Below are band gaps for 8 crystals of space group I4_1/a. The values come from LDA (VWN) calculations run in FLEUR. Geometries were taken from PBEsol relaxations done before these calculations. Unlike the other columns, the mean atomic mass needs no calculation. The formula fixes it.

| crystal | band gap (eV) | mean atomic mass (u) |
|---|---|---|
| SrAu2O4 | 1.6 | 77.9 |
| SnSiO4 | 2.0 | 35.1 |
| ZrHfO4 | 4.2 | 55.6 |
| GeSnO4 | 1.2 | 42.6 |
| HfSnO4 | 3.0 | 60.2 |
| Li4PH | 1.1 | 10.0 |
| CaAu2O4 | 1.7 | 71.1 |
| Li4HN | 1.9 | 7.1 |

4.2 eV for ZrHfO4 is the largest band gap listed. The smallest is 1.1 eV, for Li4PH. Sorting by band gap does not bring out any clear order in mean atomic mass.